Calculated ionisation energy and minimum direct gap of films with (100) faces

Using VASP 6.6.1 at the HSE06 level, we obtain the ionisation energy and minimum direct gap for 16 films with (100) faces. The table below summarizes them. Before these calculations, we relax the crystal structures with PBEsol.

```
crystal,crystal structure,film,ionisation energy (eV),minimum direct gap (eV)
SiO2(100),P4_12_12,5.0 Å,9.918,7.567
SnO2(100),rutile,7.2 Å,9.074,3.357
HfTiO4(100),I-4m2,3.9 Å,8.276,5.681
ZrTiO4(100),C2/m,10.1 Å,6.947,3.596
Mg4CdS5(100),I-4m2,8.1 Å,6.819,3.693
MgH2(100),rutile,11.2 Å,6.782,4.675
ZrHfSe4(100),I-4m2,5.3 Å,6.370,1.703
Be4CdSe5(100),I-4m2,7.4 Å,5.702,2.831
MgZnHg3Te5(100),Imm2,9.1 Å,5.554,1.723
In3As2P(100),Imm2,6.4 Å,5.379,1.528
Ga4InAs5(100),I-4,9.1 Å,5.282,1.451
Pb2SeS(100),P4/nmm,4.3 Å,5.243,2.390
Ga3Sb2As(100),I-4m2,4.2 Å,5.208,1.461
AlGa2Sb2As(100),Imm2,8.5 Å,5.078,1.216
Pb3TeSeS(100),I4mm,8.7 Å,4.955,1.366
Ba5P4(100),Pnma,8.3 Å,2.362,0.992
```

The minimum direct gap spans a range from 0.992 eV for Ba5P4(100) to 7.567 eV for SiO2(100). On the whole, the minimum direct gap grows with the ionisation energy, although the trend admits exceptions. SnO2(100) and MgH2(100) depart from the trend. With an ionisation energy of 9.074 eV, SnO2(100) exceeds MgH2(100) (6.782 eV), yet the minimum direct gap of SnO2(100), 3.357 eV, is smaller than that of MgH2(100), 4.675 eV. The tendency fails again for ZrHfSe4(100) and Pb2SeS(100). ZrHfSe4(100) has the higher ionisation energy, 6.370 eV against 5.243 eV, while its minimum direct gap of 1.703 eV remains smaller than the 2.390 eV we find for Pb2SeS(100). The 4 crystals that contain oxygen have a mean minimum direct gap of 5.050 eV, the others one of 2.086 eV.